# Calculated ionisation energy and mean nearest-neighbour distance for films with (110) faces

For 11 films with (110) faces, the ionisation energy and mean nearest-neighbour distance given here were computed with r2SCAN, using GPAW 26.7.0.

```
crystal,crystal structure,film,ionisation energy (eV),mean nearest-neighbour distance (Å)
AlN(110),zinc blende,7.8 Å,5.61,1.84
BeSiAs2(110),I-42d,11.3 Å,5.44,2.27
GaP(110),zinc blende,5.8 Å,5.68,2.35
AlP(110),zinc blende,17.4 Å,5.96,2.35
LiGaSe2(110),I-42d,6.2 Å,6.15,2.38
Ga2GeS(110),I-42d,11.9 Å,5.15,2.41
GaAs(110),zinc blende,8.0 Å,5.25,2.44
Li2Se(110),antifluorite,8.5 Å,5.47,2.53
LiI(110),rock salt,8.5 Å,6.23,2.78
NaI(110),rock salt,11.3 Å,5.82,3.15
CsNa2Bi(110),Heusler,5.7 Å,2.06,3.30
```

Whatever the ionisation energy, the mean nearest-neighbour distance varies without any evident dependence on it in this set.